This table gives calculated values of shear modulus, density, elastic constant C13 and elastic constant C11 for 7 crystals that contain chlorine. The calculations were done with r2SCAN+rVV10 in the unnamed plane-wave code.

| crystal | shear modulus (GPa) | density (g/cm³) | C13 (GPa) | C11 (GPa) |
|---|---|---|---|---|
| Cs2TiBr3Cl3 (R3m) | 8.3 | 3.9 | 8 | 28.1 |
| PbCl2 (P3m1) | 7.5 | 5.1 | 16 | 39.6 |
| CdCl2 (R-3m) | 11.7 | 4.1 | 12 | 60.0 |
| CoCl2 (R-3m) | 14.5 | 3.5 | 10 | 82.5 |
| ZnCl2 (R-3m) | 14.2 | 3.6 | 9 | 85.7 |
| TiAsCl (P3m1) | 21.0 | 4.1 | 9 | 106.2 |
| NiCl2 (R-3m) | 18.2 | 3.6 | 10 | 107.5 |

As a rule, crystals with a higher elastic constant C11 also have a higher shear modulus, though there are exceptions. Not every pair follows this. The shear modulus of PbCl2 (7.5 GPa) is lower than that of Cs2TiBr3Cl3 (8.3 GPa), even though PbCl2 has a higher elastic constant C11, 39.6 GPa against 28.1 GPa. Of the crystals in the table, TiAsCl has the highest shear modulus, at 21.0 GPa, and PbCl2 has the lowest, at 7.5 GPa.